Calculated distance to the site's neighbours and change in volume per atom for point defects in crystals that contain selenium

The distance to the site's neighbours and change in volume per atom given here for 12 point defects in crystals that contain selenium were obtained by calculation, using rev-vdW-DF2 as implemented in VASP.

\begin{tabular}{lrrrr}
\hline
crystal & crystal structure & defect & mean distance to neighbours (Å) & change in volume (\%) \\
\hline
Mo4Te2Se3S3 & P3m1 & 8.33\% Sb & 2.6610 & 2.561 \\
NbSe2 & P6\_3/mmc & I-doped, cell of 24 atoms & 2.8479 & 2.757 \\
PbSe & rock salt & 25\% I & 3.2281 & 7.240 \\
NbMoTe2Se2 & P-6m2 & Cl-doped, cell of 24 atoms & 2.4762 & -1.742 \\
NbWSe4 & P-3m1 & 25\% Bi & 2.9639 & 2.427 \\
TaMo3Se3S5 & P3m1 & 11.1\% In & 2.6442 & 2.130 \\
WMo3Te6Se2 & P-6m2 & Br-doped, cell of 36 atoms & 2.6781 & 0.189 \\
InSe & P6\_3/mmc & Sr-doped, cell of 32 atoms & 3.0008 & 1.989 \\
MoTeSe & P3m1 & 8.33\% Nb & 2.6027 & 0.080 \\
Bi2SeO5 & Aem2 & Ge-doped, cell of 32 atoms & 1.8379 & -0.938 \\
TiWTe2Se2 & P-6m2 & 25\% P & 2.4343 & -1.914 \\
Hf3SeS5 & P3m1 & Ta-doped, cell of 36 atoms & 2.5516 & -1.343 \\
\hline
\end{tabular}

There is a tendency, with some exceptions, for the change in volume per atom to be larger in crystals where the distance to the site's neighbours is larger. Not every pair follows the trend. Sr-doped InSe, whose distance to the site's neighbours is larger than that of Mo4Te2Se3S3 with 8.33% Sb (3.0008 Å versus 2.6610 Å), has a change in volume per atom of 1.989 %, which is smaller than the 2.561 % found for Mo4Te2Se3S3 with 8.33% Sb. Of all crystals in the table, PbSe with 25% I has the largest change in volume per atom (7.240 %) and TiWTe2Se2 with 25% P the smallest (−1.914 %).